Calculated minimum direct gaps for crystals of two elements

The table lists the minimum direct gaps of 11 crystals of two elements, calculated with BLYP in VASP. The structures were relaxed beforehand with PBE. Mean atomic masses are taken from the formula and were not calculated.

```
crystal    structure  minimum direct gap (eV)  mean atomic mass (u)
SiO2          P3_121                    5.910                  20.0
Si3N4           P31c                    4.929                  20.0
ZrO2          Pca2_1                    4.000                  41.1
SiC           P6_3mc                    3.637                  20.0
GeO2           I-4m2                    3.386                  34.9
CaSe       rock salt                    3.073                  59.5
Ta2O5           Cmmm                    2.816                  63.1
AlAs     zinc blende                    1.787                  51.0
SiGe              Cm                    1.081                  50.4
Ga2Se3            Cc                    0.949                  75.3
Al2Te3            R3                    0.625                  87.4
```

As a rule, a larger minimum direct gap goes with a lower mean atomic mass in this table. One exception: CaSe has a larger minimum direct gap than SiGe (3.073 eV against 1.081 eV), while its mean atomic mass is higher (59.5 u against 50.4 u). The 4 crystals that contain oxygen have a mean minimum direct gap of 4.028 eV, the others one of 2.297 eV.